## Films that contain silicon: work function and density of states near the Fermi level

Here are work function and density of states near the Fermi level for 7 films that contain silicon. The calculations used r2SCAN and were carried out in VASP. The input structures had been relaxed with PBEsol.

```
crystal        crystal structure    film  work function (eV)  DOS within 0.2 eV of the Fermi level (states/eV per atom)
ScCoSi(010)                 Pnma   7.9 Å                 4.2                                                      0.843
VSi2(0001)                P6_222  12.6 Å                 4.2                                                      0.786
ZrCo2Si2(100)             I4/mmm   3.7 Å                 4.6                                                      0.770
Ta2WSi6(001)                C222   6.5 Å                 4.0                                                      0.725
HfSi2(100)                  Cmcm   5.5 Å                 4.6                                                      0.651
IrSi(100)                   Pnma  11.1 Å                 5.0                                                      0.580
TiWSi4(010)                 Amm2   8.4 Å                 4.7                                                      0.533
```

Crystals with a higher density of states near the Fermi level mostly have a smaller work function. Compare ScCoSi(010) with Ta2WSi6(001). The density of states near the Fermi level of ScCoSi(010), 0.843 states/eV per atom, is higher than the 0.725 states/eV per atom of Ta2WSi6(001). The work function of ScCoSi(010), 4.2 eV, is larger than the 4.0 eV of Ta2WSi6(001). This goes against the tendency. The work function ranges from 4.0 eV for Ta2WSi6(001) to 5.0 eV for IrSi(100).